Listed below are the Poisson's ratio, lattice parameter a, Debye temperature and shear modulus of 13 crystals of space group R32 that contain oxygen. All values were obtained from PBE calculations in the unnamed code.

```
crystal   Poisson's ratio  a (Å)  elastic Debye temperature (K)  shear modulus (GPa)
YTlO3                0.36  5.789                         305.57                 38.2
YAlO3                0.31  5.379                         582.43                 73.4
Sc4Se3O3             0.33  5.966                         384.15                 39.4
Sc4S3O3              0.32  5.849                         494.38                 46.8
AlGaO3               0.28  4.937                         732.33                111.0
AlInO3               0.30  5.238                         570.76                 83.7
GaInO3               0.32  5.338                         473.23                 68.7
TaInO3               0.40  6.032                         238.37                 23.0
YGaO3                0.34  5.450                         469.46                 58.5
YInO3                0.32  5.668                         428.61                 57.1
ScInO3               0.32  5.457                         499.96                 66.7
ScAlO3               0.28  5.105                         776.83                100.3
ScGaO3               0.32  5.200                         595.26                 77.5
```

Among the listed crystals, the lattice parameter a is largest for TaInO3 (6.032 Å) and smallest for AlGaO3 (4.937 Å). With some exceptions, the crystals with a higher shear modulus are those with a smaller lattice parameter a. Although the shear modulus of YAlO3 (73.4 GPa) is higher than that of GaInO3 (68.7 GPa), the lattice parameter a of YAlO3 (5.379 Å) is larger than that of GaInO3 (5.338 Å). A mean lattice parameter a of 5.165 Å is found for the 4 crystals that contain aluminium, and one of 5.639 Å for the rest.